Mean nearest-neighbour distance and density of crystals that contain gold

Below are calculated mean nearest-neighbour distance and density for 17 crystals that contain gold. Method: PBE, program: SIESTA 5.4.2. Mean atomic mass is listed for reference. It follows from the formula.

| crystal | mean atomic mass (u) | mean nearest-neighbour distance (Å) | density (g/cm³) |
|---|---|---|---|
| LaAu (Cmcm) | 168 | 3.126 | 10.144 |
| LuAu (CsCl type) | 186 | 3.053 | 14.100 |
| InAu (P4/mmm) | 156 | 3.048 | 11.886 |
| NaAu2 (cubic Laves) | 139 | 2.974 | 11.003 |
| BaAu5 (P6/mmm) | 187 | 2.938 | 13.691 |
| Au3Pd (Pmmn) | 174 | 2.865 | 16.548 |
| AuMo (CsCl type) | 146 | 2.803 | 14.339 |
| In3CuAu2PdSn (Pmm2) | 128 | 2.802 | 10.400 |
| InAuPd3 (Cm) | 126 | 2.793 | 12.183 |
| AuPt (Cmme) | 196 | 2.784 | 19.198 |
| Ni3Au3Sn2 (P-6m2) | 126 | 2.756 | 12.440 |
| Ga2Au (antifluorite) | 112 | 2.706 | 9.153 |
| Cu5AuSn2 (Amm2) | 94 | 2.665 | 10.056 |
| Cu2Au (antifluorite) | 108 | 2.566 | 10.346 |
| GaAuTeS (R3m) | 107 | 2.446 | 6.507 |
| AlGa2AuP4 (Pm) | 61 | 2.391 | 4.717 |
| Au2P3 (C2/m) | 97 | 2.289 | 8.231 |

As a rule, though with exceptions, the mean nearest-neighbour distance is larger where the mean atomic mass is higher. This does not hold for AuPt and NaAu2, though: the mean atomic mass of AuPt is higher (196 u compared with 139 u), yet its mean nearest-neighbour distance is smaller than that of NaAu2 (2.784 Å compared with 2.974 Å). The mean nearest-neighbour distance runs from 2.289 Å for Au2P3 up to 3.126 Å for LaAu.